Distance to the site's neighbours and change in volume per atom for a set of point defects in crystals that contain copper

The distance to the site's neighbours and change in volume per atom given below were computed for 16 point defects in crystals that contain copper at the PET-OMat-S level, with UPET 0.3.1 used for all runs.

| crystal | crystal structure | defect | mean distance to neighbours (Å) | change in volume (%) |
|---|---|---|---|---|
| Cu2HgSnSe4 | I-42m | 12.5% Mn | 2.53 | 1.54 |
| Cu4AgRh3 | P3m1 | 6.25% Mn | 2.65 | -0.06 |
| CuBSe2 | I-42d | 5% Bi | 2.35 | 1.86 |
| Cu2As2O7 | C2 | 16.7% Ag | 2.17 | 0.81 |
| SrCu2O2 | I4_1/amd | Cl-doped, cell of 30 atoms | 2.25 | 4.30 |
| Al2NiCu | P4/mmm | 25% Ga | 2.72 | 0.74 |
| Al5CuMo2 | P4/mmm | 5% Hg | 2.82 | 1.37 |
| Cu2ZnSnS4 | I-4 | Mn-doped, cell of 32 atoms | 2.39 | 0.28 |
| Al4CuRu | I422 | 6.25% Cd | 3.11 | 2.92 |
| Fe2Co3Cu3 | P4mm | 16.7% Zn | 2.55 | 0.99 |
| AlGaCu2Se4 | I-4 | Pb-doped, cell of 32 atoms | 2.88 | 4.95 |
| ZrCuSi2 | P4/nmm | Au-doped, cell of 32 atoms | 2.60 | 1.35 |
| Cu5AgSn2 | Pmm2 | 12.5% Ga | 2.76 | -1.42 |
| AlCuS2 | I-42d | Br-doped, cell of 32 atoms | 2.73 | 1.90 |
| CaCuAs | P6_3/mmc | Te-doped, cell of 24 atoms | 2.58 | 2.56 |
| Cu2HgGeS4 | I-42m | Al-doped, +1.5% biaxial strain in the (001) plane, cell of 32 atoms | 2.33 | -0.62 |

In this set of crystals, change in volume per atom and distance to the site's neighbours do not appear to be related in any clear way.